## Exercise: mean nearest-neighbour distance and surface energy across films that contain tungsten

Here 12 films that contain tungsten are compared by their mean nearest-neighbour distance and surface energy, each value calculated with PET-OMAD-S as implemented in UPET 0.3.1.

| crystal | crystal structure | film | mean nearest-neighbour distance (Å) | surface energy (J/m²) |
|---|---|---|---|---|
| TiW3(010) | Cmmm | 9.0 Å | 2.6771 | 3.03 |
| WSi2(101) | I4/mmm | 5.9 Å | 2.5426 | 2.40 |
| TiW2(100) | Fmmm | 7.8 Å | 2.6071 | 3.32 |
| TaWMo(010) | Fmm2 | 11.5 Å | 2.7042 | 3.03 |
| Nb2WMo(010) | Cmm2 | 6.9 Å | 2.7050 | 2.71 |
| Ta2W(010) | Fmmm | 6.9 Å | 2.7302 | 2.82 |
| WMoC(11-20) | P3m1 | 4.5 Å | 2.0555 | 3.42 |
| ZnWO4(001) | P2/c | 4.9 Å | 1.8045 | 0.69 |
| WMo2Si6(001) | C222 | 13.2 Å | 2.5032 | 1.83 |
| W2Mo(10-10) | CdI2 type | 11.6 Å | 2.6206 | 3.62 |
| TaW2Mo2(010) | Fmm2 | 9.1 Å | 2.6758 | 3.10 |
| WGe2(101) | I4/mmm | 12.3 Å | 2.6429 | 1.73 |

Plotted against each other, mean nearest-neighbour distance and surface energy would show no clear trend in this table.